### Films with (10-10) faces, calculated surface energy and mean nearest-neighbour distance

This page collects calculated surface energy and mean nearest-neighbour distance for 13 films with (10-10) faces. The calculations were carried out in Quantum ESPRESSO at the PBEsol level.

| crystal | crystal structure | film | surface energy (J/m²) | mean nearest-neighbour distance (Å) |
|---|---|---|---|---|
| CrTe(10-10) | NiAs type | 7.0 Å | 0.6 | 2.768 |
| Ir(10-10) | hcp | 14.1 Å | 2.7 | 2.664 |
| CaAgP(10-10) | P-62m | 18.0 Å | 1.1 | 2.689 |
| WN(10-10) | wurtzite | 7.5 Å | 1.6 | 1.972 |
| TaNbN2(10-10) | P-3m1 | 5.0 Å | 2.3 | 2.103 |
| LiCd(10-10) | R-3m | 3.5 Å | 0.7 | 2.836 |
| Nb2C(10-10) | CdI2 type | 5.4 Å | 3.3 | 2.115 |
| InNi(10-10) | P6/mmm | 12.0 Å | 1.3 | 2.556 |
| HgTe(10-10) | P3_221 | 5.2 Å | 0.4 | 2.804 |
| Pb(10-10) | hcp | 9.0 Å | 0.4 | 3.355 |
| Zr2HfN3(10-10) | P-3m1 | 8.3 Å | 2.8 | 2.140 |
| HgS(10-10) | wurtzite | 10.8 Å | 0.2 | 2.484 |
| LiAuSn2(10-10) | P-3m1 | 15.0 Å | 0.8 | 2.677 |

For Pb(10-10), a mean nearest-neighbour distance of 3.355 Å is calculated, which is the largest in the table. The smallest mean nearest-neighbour distance is that of WN(10-10), 1.972 Å. A tendency can be seen for the surface energy to be lower in crystals whose mean nearest-neighbour distance is larger.

An exception is found for CaAgP(10-10) and HgS(10-10): the mean nearest-neighbour distance of CaAgP(10-10) is larger (2.689 Å against 2.484 Å), yet its surface energy is higher (1.1 J/m² against 0.2 J/m²). A nearly equal mean nearest-neighbour distance (2.664 Å and 2.689 Å) does not imply a similar surface energy, as is seen for Ir(10-10) and CaAgP(10-10), with 2.7 J/m² and 1.1 J/m².